## Crystals of space group P-42m: calculated effective hole mass and Poisson's ratio

The following table summarises the effective hole mass and Poisson's ratio obtained so far for 15 crystals of space group P-42m. Every value comes from a calculation with PBE, run in VASP.

| crystal | hole mass (mₑ) | Poisson's ratio |
|---|---|---|
| ScAlGa2N4 | 1.68 | 0.302 |
| CaZn6CdS8 | 0.51 | 0.344 |
| YAl2InN4 | 1.39 | 0.328 |
| Al4SbAs2P | 0.22 | 0.256 |
| ZnCdHg2S4 | 0.14 | 0.344 |
| Li2HgI4 | 0.74 | 0.297 |
| MgZn2CdSe4 | 0.28 | 0.325 |
| Zn2CdHgS4 | 0.25 | 0.329 |
| MgZn6CdS8 | 0.40 | 0.312 |
| B4SbAs2P | 0.25 | 0.149 |
| Zn6BeCdS8 | 0.41 | 0.299 |
| B4Sb2AsP | 0.27 | 0.159 |
| Al4SbAsP2 | 0.25 | 0.258 |
| Al4Sb2AsP | 0.20 | 0.257 |
| Mg2ZnCdSe4 | 0.35 | 0.333 |

Although the Poisson's ratio of ScAlGa2N4 (0.302) is very close to that of Li2HgI4 (0.297), the two differ clearly in effective hole mass, with 1.68 mₑ against 0.74 mₑ. As far as this table shows, the Poisson's ratio and the effective hole mass vary independently of each other.